# The density and volume per atom of crystals of the CdI2 type

For 9 crystals of the CdI2 type, the density and volume per atom were calculated with PBEsol+D4 in VASP. The values are collected in the following table. The mean atomic mass requires no calculation, since it is determined by the formula alone.

```json
[
  {"crystal": "TiTe2", "density (g/cm³)": 6.9, "mean atomic mass (u)": 101.0, "volume per atom (Å³)": 24.5},
  {"crystal": "TaS2", "density (g/cm³)": 7.5, "mean atomic mass (u)": 81.7, "volume per atom (Å³)": 18.1},
  {"crystal": "TiSe2", "density (g/cm³)": 5.7, "mean atomic mass (u)": 68.6, "volume per atom (Å³)": 19.9},
  {"crystal": "PtSe2", "density (g/cm³)": 10.2, "mean atomic mass (u)": 117.7, "volume per atom (Å³)": 19.1},
  {"crystal": "GeI2", "density (g/cm³)": 5.5, "mean atomic mass (u)": 108.8, "volume per atom (Å³)": 33.1},
  {"crystal": "Co2Pd", "density (g/cm³)": 10.5, "mean atomic mass (u)": 74.8, "volume per atom (Å³)": 11.8},
  {"crystal": "PtS2", "density (g/cm³)": 8.7, "mean atomic mass (u)": 86.4, "volume per atom (Å³)": 16.5},
  {"crystal": "SnSe2", "density (g/cm³)": 6.3, "mean atomic mass (u)": 92.2, "volume per atom (Å³)": 24.5},
  {"crystal": "TaSe2", "density (g/cm³)": 9.1, "mean atomic mass (u)": 113.0, "volume per atom (Å³)": 20.5}
]
```

With 10.5 g/cm³, the density of Co2Pd is the highest in the table. That of GeI2, 5.5 g/cm³, is the lowest. For most pairs of crystals, the one with the larger volume per atom has the lower density. The comparison of TiTe2 with TiSe2 departs from the trend: the volume per atom is 24.5 Å³ for TiTe2 and 19.9 Å³ for TiSe2, but the density is 6.9 g/cm³ and 5.7 g/cm³, so TiTe2 has the higher value. The higher density of TiTe2 despite its larger volume per atom follows from its mean atomic mass, 101.0 u compared with 68.6 u for TiSe2. Likewise, PtSe2 has a larger volume per atom than PtS2 (19.1 Å³ versus 16.5 Å³), while its density is higher, at 10.2 g/cm³ against 8.7 g/cm³. PtSe2 takes up more volume per atom than PtS2, yet it is denser. Its atoms are heavier on average, at 117.7 u against 86.4 u, and this accounts for the difference.